### Calculated band gap and maximum atomic spin moment of crystals that contain manganese

For 10 crystals that contain manganese, the band gap and maximum atomic spin moment listed here come from calculations with HSE06, carried out in the unnamed plane-wave code. All values refer to crystal structures that were relaxed beforehand with PBE. Unlike the other columns, the mean atomic mass needs no calculation of this kind, since it comes straight from the formula.

| crystal | structure | mean atomic mass (u) | band gap (eV) | max. spin moment of an atom (μB) |
|---|---|---|---|---|
| Li6MnCl8 | Fm-3m | 25 | 5.5 | 4.48 |
| MgMnSe2 | R3m | 59 | 2.2 | 4.44 |
| Mn4P | Pm-3m | 50 | 0.0 | 4.41 |
| TiMn2SnO6 | R3 | 37 | 2.8 | 4.24 |
| Ba2MnHgS4 | P4/mmm | 82 | 0.0 | 4.21 |
| TiMnO3 | R-3 | 30 | 3.1 | 4.15 |
| Y2Mn2N3Cl3 | P-6m2 | 44 | 0.0 | 4.08 |
| MnHg2ReO6 | Fm-3m | 74 | 0.0 | 3.91 |
| La2MnAlO6 | P4/mmm | 46 | 0.0 | 3.36 |
| Li2Mn3NiO8 | R-3m | 26 | 2.1 | 2.70 |

Broadly speaking, a higher mean atomic mass goes hand in hand with a smaller band gap in this table. The trend does not always hold. MgMnSe2 has a higher mean atomic mass than Y2Mn2N3Cl3 (59 u against 44 u), yet its band gap is larger: 2.2 eV compared with 0.0 eV.